## Mean nearest-neighbour distance and density for a set of crystals of three elements

For 14 crystals of three elements, the table gives the mean nearest-neighbour distance and density as obtained from optB88-vdW calculations carried out with CP2K. The column with the mean atomic mass is taken from the formula of each crystal rather than computed.

| crystal | structure | mean nearest-neighbour distance (Å) | density (g/cm³) | mean atomic mass (u) |
|---|---|---|---|---|
| Li4NCl | R-3m | 2.077 | 1.705 | 12.9 |
| ScBN2 | Cmm2 | 1.604 | 2.609 | 20.9 |
| ZrTiS4 | P-3m1 | 2.511 | 3.504 | 44.6 |
| NbSnS4 | P2/m | 2.513 | 4.213 | 56.6 |
| Zr2SeS3 | P3m1 | 2.622 | 4.211 | 59.6 |
| CsCdF3 | cubic perovskite | 2.452 | 5.405 | 60.5 |
| VWS4 | Pmmn | 2.378 | 5.626 | 60.5 |
| MgZnSe2 | P-4m2 | 2.529 | 4.036 | 61.9 |
| BaSnO2 | P4mm | 2.374 | 6.242 | 72.0 |
| Cs2PtCl6 | Fm-3m | 2.644 | 4.243 | 74.8 |
| ZrRu3C | Pm-3m | 2.225 | 9.725 | 81.3 |
| TiSn2Se6 | C2/m | 2.677 | 5.416 | 84.3 |
| TaNb2Ge6 | C222 | 2.706 | 8.742 | 89.2 |
| Zr3WTe8 | Imm2 | 2.877 | 6.633 | 123.2 |

If the crystals are compared in pairs, the one with the higher mean atomic mass mostly has the larger mean nearest-neighbour distance too. ZrRu3C and Zr2SeS3 show that the rule can fail. The mean atomic mass is higher for ZrRu3C (81.3 u) than for Zr2SeS3 (59.6 u), whereas the mean nearest-neighbour distance is smaller for ZrRu3C (2.225 Å) than for Zr2SeS3 (2.622 Å). A further exception is found for BaSnO2 and NbSnS4. The mean atomic mass of BaSnO2 is higher (72.0 u against 56.6 u), yet its mean nearest-neighbour distance is smaller (2.374 Å against 2.513 Å).